The elastic constant C33, lattice parameter a and elastic constant C13 of 10 crystals of space group R3 that contain cobalt are given in the table. All of them were obtained from calculations with SevenNet-l3i5 in SevenNet 0.13.0.

| crystal | C33 (GPa) | a (Å) | C13 (GPa) |
|---|---|---|---|
| FeCo3Si4 | 343 | 6.29 | 144 |
| Co3WSi4 | 312 | 6.45 | 149 |
| Co3PtSi3Ge | 293 | 6.44 | 173 |
| VCo3Si4 | 305 | 6.38 | 151 |
| Co4SiGe3 | 279 | 6.51 | 106 |
| Fe4Co3 | 436 | 6.72 | 175 |
| Co3PdSi4 | 285 | 6.40 | 180 |
| Co3RuSi3Ge | 298 | 6.45 | 127 |
| Co3PtSi4 | 312 | 6.40 | 189 |
| CoNi2SO6 | 207 | 5.00 | 44 |

Of the crystals in the table, Fe4Co3 has the largest lattice parameter a (6.72 Å) and CoNi2SO6 the smallest lattice parameter a (5.00 Å). In this table the elastic constant C33 and the lattice parameter a show no clear relation to each other.